### Calculated band gap, electron affinity and ionisation energy of films with (110) faces

For each of 6 films with (110) faces, the band gap, electron affinity and ionisation energy given in the table were obtained from HSEsol calculations carried out with the unnamed code. Prior to these calculations, all structures were relaxed with r2SCAN.

| crystal | crystal structure | film | band gap (eV) | electron affinity (eV) | ionisation energy (eV) |
|---|---|---|---|---|---|
| InAgSe2(110) | I-42d | 8.8 Å | 1.9 | 4.38 | 6.3 |
| CdGeAs2(110) | I-42d | 12.6 Å | 1.2 | 4.23 | 5.4 |
| LaNiBi(110) | half-Heusler | 4.7 Å | 1.0 | 2.43 | 3.5 |
| K2SiF6(110) | Fm-3m | 11.4 Å | 9.0 | 0.97 | 9.9 |
| ThCl4(110) | I4_1/amd | 11.9 Å | 5.3 | 3.82 | 9.1 |
| ThSiO4(110) | I4_1/amd | 7.6 Å | 5.6 | 2.45 | 8.1 |

The data suggest a general tendency: where the band gap is larger, the ionisation energy is usually higher too. An exception is ThSiO4(110). Its band gap (5.6 eV) is larger than that of ThCl4(110) (5.3 eV), yet its ionisation energy, 8.1 eV, is lower than the 9.1 eV of ThCl4(110). The largest band gap in the table belongs to K2SiF6(110), with 9.0 eV. At the other end of the range lies LaNiBi(110), with 1.0 eV.